Data on minimum direct gap, electron affinity and surface energy for films that contain zinc

This table contains calculated minimum direct gap, electron affinity and surface energy for 13 films that contain zinc. Method: PBE. Program: Quantum ESPRESSO.

| crystal | crystal structure | film | minimum direct gap (eV) | electron affinity (eV) | surface energy (J/m²) |
|---|---|---|---|---|---|
| ZnHg4Te5(100) | I-4m2 | 7.0 Å | 0.766 | 4.195 | 0.1 |
| Zn4HgTeSe4(100) | Imm2 | 8.4 Å | 1.119 | 4.271 | 0.2 |
| ZnSiO3(100) | C2/m | 11.8 Å | 1.383 | 4.957 | 1.6 |
| Mg2ZnHgTe4(11-20) | R3m | 9.1 Å | 1.548 | 3.867 | 0.2 |
| ZnCd3HgTe5(11-20) | R3m | 4.6 Å | 1.795 | 3.552 | 0.1 |
| CdZnS2(11-20) | P3m1 | 8.0 Å | 2.089 | 4.048 | 0.3 |
| ZnBeSe2(110) | I-42d | 5.8 Å | 2.277 | 3.799 | 0.4 |
| Mg3Zn3Se5S(010) | Cm | 6.2 Å | 2.339 | 3.588 | 0.4 |
| Mg3ZnO4(11-20) | P3m1 | 6.6 Å | 2.371 | 3.143 | 1.2 |
| Li3Zn2SbO6(010) | C2/m | 9.2 Å | 2.406 | 3.354 | 0.9 |
| ZnBeO2(110) | I-42d | 7.6 Å | 2.804 | 3.625 | 1.0 |
| TiZnO3(0001) | R-3 | 18.8 Å | 3.192 | 3.243 | 0.5 |
| Mg5ZnO6(100) | C2/m | 12.8 Å | 3.324 | 1.983 | 0.9 |

The minimum direct gap is largest for Mg5ZnO6(100) (3.324 eV) and smallest for ZnHg4Te5(100) (0.766 eV). The table shows a tendency for the electron affinity to be smaller in crystals whose minimum direct gap is larger. An exception is ZnSiO3(100): its minimum direct gap is larger than that of ZnHg4Te5(100) (1.383 eV against 0.766 eV), but its electron affinity is larger (4.957 eV against 4.195 eV). Mean minimum direct gap: 1.307 eV for the 4 crystals that contain tellurium, 2.465 eV for the rest.